Sheets that contain iron compared by maximum atomic spin moment and energy above the bulk

This entry covers 8 sheets that contain iron. Their maximum atomic spin moment and energy above the bulk were calculated with PBE+D3(BJ), using VASP 6.6.1.

| crystal | form | max. spin moment of an atom (μB) | energy above the bulk (J/m²) |
|---|---|---|---|
| Mn2FeO6 | single layer | 2.8 | 0.2 |
| Fe2AsCl | 3 layers | 2.4 | 0.4 |
| Fe3Se2S | single layer | 2.5 | 0.5 |
| Fe2PBr | 2 layers | 2.3 | 0.6 |
| NbFeTe3 | 2 layers | 2.1 | 0.6 |
| Fe2TeSe | 2 layers | 1.9 | 0.6 |
| FeTe | 2 layers | 2.1 | 0.6 |
| MnFeTeSe | 3 layers | 2.2 | 0.6 |

In this table, the energy above the bulk tends to be lower where the maximum atomic spin moment is larger. Compare Fe3Se2S with Fe2AsCl. The maximum atomic spin moment of Fe3Se2S is larger, at 2.5 μB versus 2.4 μB. Its energy above the bulk, at 0.5 J/m² versus 0.4 J/m², is higher all the same. Mn2FeO6 has the largest maximum atomic spin moment in the table, at 2.8 μB. Fe2TeSe has the smallest, at 1.9 μB. The mean maximum atomic spin moment is 2.1 μB for the 4 crystals that contain tellurium. It is 2.5 μB for the remaining ones.